### A table of crystals with the wurtzite structure with their minimum direct gap, formation energy and lattice parameter c

The following table holds 8 crystals with the wurtzite structure. For each of them the minimum direct gap, formation energy and lattice parameter c were calculated with revTPSS, and the program used was VASP.

```
crystal	minimum direct gap (eV)	formation energy (eV/atom)	c (Å)
CdSe	0.807	-0.5487	7.083
AlN	4.109	-1.4465	4.994
InP	0.739	-0.1558	6.852
MgSe	2.895	-1.3226	6.817
GaN	1.721	-0.4946	5.201
CdTe	0.941	-0.3583	7.578
SiSn	0.188	0.1649	6.975
CdS	1.295	-0.5687	6.780
```

The formation energy ranges from -1.4465 eV/atom for AlN up to 0.1649 eV/atom for SiSn. As a rule of thumb, a larger minimum direct gap goes with a lower formation energy in this table, with some exceptions. GaN and CdSe go against the tendency. Although the minimum direct gap of GaN is larger (1.721 eV versus 0.807 eV), its formation energy is higher than that of CdSe (-0.4946 eV/atom versus -0.5487 eV/atom). A clear trend appears in CdS -0.5687 eV/atom, CdSe -0.5487 eV/atom, CdTe -0.3583 eV/atom: as one element moves down its group, the formation energy goes up at each step.